This section reports calculated minimum optical phonon frequency, mean nearest-neighbour distance, formation energy and maximum zone-centre phonon frequency without LO shift for 16 crystals that contain strontium. All values come from PET-MAD-S 1.6 calculations carried out in UPET.

| crystal | structure | min. optical phonon at Γ (cm⁻¹) | mean nearest-neighbour distance (Å) | formation energy (eV/atom) | max. phonon at Γ, no LO shift (cm⁻¹) |
|---|---|---|---|---|---|
| SrLiAlF6 | P312 | 93.22 | 1.903 | −3.8888 | 584.0 |
| SrAu2SiS4 | I222 | 36.14 | 2.308 | −0.9570 | 492.6 |
| SrAu4TeC | R3m | −39.70 | 2.539 | 0.2244 | 478.2 |
| BaSrF4 | P4/mmm | 111.04 | 2.561 | −4.2347 | 339.1 |
| Sr2NF | R-3m | 109.04 | 2.622 | −2.1084 | 428.0 |
| SrAg4TeC | R3m | −113.90 | 2.627 | 0.2039 | 400.4 |
| Sr2PtGe3 | P6/mmm | −90.14 | 2.701 | 0.0218 | 266.3 |
| SrZn2Ga2 | Imm2 | 63.24 | 2.704 | −0.4186 | 190.0 |
| SrPd2BiAs | I4mm | −42.72 | 2.738 | −0.6994 | 183.7 |
| SrHg2As2 | R-3m | 35.42 | 2.760 | −0.3992 | 158.0 |
| BaSrI2F2 | R-3m | 11.34 | 2.969 | −2.9417 | 219.4 |
| BaSrCdAs2 | P3m1 | 53.80 | 3.012 | −1.0164 | 160.4 |
| SrSbBr | Fdd2 | 15.07 | 3.039 | −1.1081 | 125.6 |
| SrZn2 | cubic Laves | 51.81 | 3.045 | −0.1804 | 135.0 |
| Sr2AsBr | R-3m | 66.88 | 3.140 | −1.9126 | 162.1 |
| Sr4CdHgGe2 | R-3m | 38.00 | 3.376 | −0.5758 | 122.9 |

As a rule, though not without exceptions, the crystals with a higher minimum optical phonon frequency are those with a lower formation energy. An exception is SrZn2Ga2 compared with BaSrI2F2: although the minimum optical phonon frequency of SrZn2Ga2 is higher (63.24 cm⁻¹ against 11.34 cm⁻¹), its formation energy is higher (−0.4186 eV/atom against −2.9417 eV/atom). In the same way, although the minimum optical phonon frequency of SrZn2 (51.81 cm⁻¹) is higher than that of SrPd2BiAs (−42.72 cm⁻¹), the formation energy of SrZn2 (−0.1804 eV/atom) is higher than that of SrPd2BiAs (−0.6994 eV/atom). The formation energies of BaSrF4 and Sr2NF, at −4.2347 eV/atom and −2.1084 eV/atom, are well apart, even though their minimum optical phonon frequencies are nearly equal at 111.04 cm⁻¹ and 109.04 cm⁻¹. A mean formation energy of −3.2934 eV/atom is found for the 4 crystals that contain fluorine, and one of −0.5681 eV/atom for those that do not.

A negative value in the table below should be read as an imaginary frequency, and it shows that the structure is not stable as it stands. It should be borne in mind that some of these crystals exist only on paper, as calculations such as these cannot establish whether each can be made.